**Point defects in crystals that contain magnesium: change in volume per atom and distance to the site's neighbours**

The table lists the change in volume per atom and distance to the site's neighbours of 16 point defects in crystals that contain magnesium. All values were calculated with SevenNet-0 in SevenNet.

| crystal | crystal structure | defect | change in volume (%) | mean distance to neighbours (Å) |
|---|---|---|---|---|
| MgCdSeS | P3m1 | Al-doped, cell of 36 atoms | −0.8 | 2.407 |
| Mg2AlAgS4 | I-42m | Zn-doped, cell of 40 atoms | −0.7 | 2.387 |
| Mg3ZnO4 | Cm | 8.33% Al, −1.5% biaxial strain in the (11-20) plane | −0.1 | 1.811 |
| Mg2Zn3O5 | R-3m | 11.1% Cu | −0.1 | 2.188 |
| Mg2ZnCdTe4 | Cm | Sb-doped, cell of 32 atoms | 0.1 | 2.729 |
| Mg5ZnO6 | C2/m | 20% Cu | 0.5 | 2.155 |
| MgBe8CdCu2 | P-4m2 | Pd-doped, cell of 48 atoms | 0.7 | 2.648 |
| MgAl2O4 | Cmcm | H-doped, cell of 70 atoms | 0.9 | 2.072 |
| Mg4Zn3O7 | R3m | 11.1% Ga | 1.1 | 2.080 |
| Mg2NbAlO6 | R3 | Na-doped, cell of 40 atoms | 2.1 | 2.312 |
| Li2Mg3As2S | P4/mmm | Sb-doped, cell of 32 atoms | 2.2 | 2.913 |
| Mg3ZnF8 | C2/m | 8.33% Na | 2.4 | 2.223 |
| MgZn2CdO4 | Pm | 12.5% In | 2.6 | 2.106 |
| Mg3B2S6 | Pnnm | 16.7% Sb | 2.8 | 2.764 |
| Mg2VO4 | spinel | P-doped, cell of 28 atoms | 4.0 | 2.074 |
| MgB4 | Pnma | Sn-doped, cell of 40 atoms | 4.5 | 2.386 |

Knowing the change in volume per atom of a crystal in this table says little about its distance to the site's neighbours. Crystals that contain oxygen (8 of them) average 2.100 Å in distance to the site's neighbours, against 2.557 Å for the remainder. The largest distance to the site's neighbours belongs to Sb-doped Li2Mg3As2S (2.913 Å), the smallest distance to the site's neighbours to Mg3ZnO4 with 8.33% Al (1.811 Å).